**Table of point defects in crystals that contain tellurium with maximum atomic spin moment and defect formation energy**

Here we collect maximum atomic spin moment and defect formation energy of 11 point defects in crystals that contain tellurium, each value calculated with PBE using VASP 6.6.1.

| crystal | crystal structure | defect | max. spin moment of an atom (μB) | defect formation energy (eV) |
|---|---|---|---|---|
| K5Te3 | I4/m | K vacancy (6-fold site), cell of 31 atoms | 0.12 | 1.59 |
| Ga2CdTe4 | I-4 | Ga vacancy (site 2 of 2), cell of 34 atoms | 0.11 | 2.27 |
| Cr2TeSe | P-3m1 | Te vacancy, cell of 31 atoms | 3.82 | 2.66 |
| BaAl4PbTe8 | P422 | Al vacancy (site 2 of 2), cell of 27 atoms | 0.17 | 2.91 |
| GaTe | – | Ga-on-Te antisite, sheet, cell of 36 atoms | 0.14 | 2.76 |
| CsKTeCl6 | F-43m | Cs vacancy, cell of 35 atoms | 0.03 | 4.72 |
| EuPbTe2 | R-3m | Pb-on-Eu antisite, cell of 28 atoms | 6.63 | 2.49 |
| GaInTe2 | – | In vacancy (site 2 of 2), sheet, cell of 35 atoms | 0.14 | 2.31 |
| ZnTe | I-4m2 | Zn vacancy, −1% biaxial strain in the (001) plane, cell of 31 atoms | 0.00 | 1.10 |
| Mg3MnTe4 | P-4m2 | Mg interstitial, cell of 33 atoms | 4.01 | 0.69 |
| Ga2TeSe | – | Ga-on-Se antisite, sheet, cell of 36 atoms | 0.14 | 2.51 |

In this table the maximum atomic spin moment and the defect formation energy show no clear relation. The maximum atomic spin moment spans from 0.00 μB for the Zn vacancy in ZnTe to 6.63 μB for the Pb-on-Eu antisite in EuPbTe2. Each defect is neutral, and its energy counts atoms exchanged with the pure elements.